Calculated electron affinity, minimum direct gap and ionisation energy for films that contain gallium

The table lists electron affinity, minimum direct gap and ionisation energy for 15 films that contain gallium. All values were calculated with LDA in CP2K. Structures were relaxed with r2SCAN before these calculations.

| crystal | crystal structure | film | electron affinity (eV) | minimum direct gap (eV) | ionisation energy (eV) |
|---|---|---|---|---|---|
| ScGa3C3(11-20) | P-6m2 | 6.9 Å | 3.661 | 0.497 | 4.0 |
| AlGaAsP(11-20) | P3m1 | 7.9 Å | 3.902 | 1.700 | 5.5 |
| AlGa2As3(11-20) | P3m1 | 10.0 Å | 4.331 | 1.160 | 5.1 |
| Sc5GaN6(010) | C2/m | 9.4 Å | 3.067 | 1.162 | 3.9 |
| ScGaCu2O4(11-20) | P-3m1 | 7.7 Å | 3.847 | 0.975 | 4.7 |
| GaAlP2(11-20) | P3m1 | 3.8 Å | 4.023 | 2.156 | 6.0 |
| ScGaO3(001) | Pnma | 5.0 Å | 4.051 | 2.846 | 6.9 |
| Ga3AlN4(010) | Cm | 7.9 Å | 4.154 | 1.888 | 6.0 |
| Al5GaN6(10-10) | P31m | 4.7 Å | 3.595 | 1.963 | 5.6 |
| GaInF6(11-20) | R-3 | 5.2 Å | 6.473 | 3.663 | 10.1 |
| GaInSb2(11-20) | R3m | 8.9 Å | 4.129 | 0.811 | 4.7 |
| Ga2In3P5(100) | C2 | 9.0 Å | 3.657 | 1.201 | 4.7 |
| Al3Ga2As5(11-20) | R3m | 6.0 Å | 4.968 | 0.463 | 5.3 |
| Al2GaInSbAs3(010) | Cm | 10.4 Å | 4.300 | 0.960 | 5.1 |
| GaAlN2(100) | Pca2_1 | 13.6 Å | 3.713 | 2.323 | 5.9 |

The ionisation energy follows the minimum direct gap in most cases. A larger minimum direct gap tends to mean a higher ionisation energy. Sc5GaN6(010) goes against this: its minimum direct gap is larger than that of Al3Ga2As5(11-20) (1.162 eV against 0.463 eV), yet its ionisation energy is lower (3.9 eV against 5.3 eV). The highest ionisation energy is that of GaInF6(11-20), at 10.1 eV. The lowest ionisation energy is that of Sc5GaN6(010), at 3.9 eV.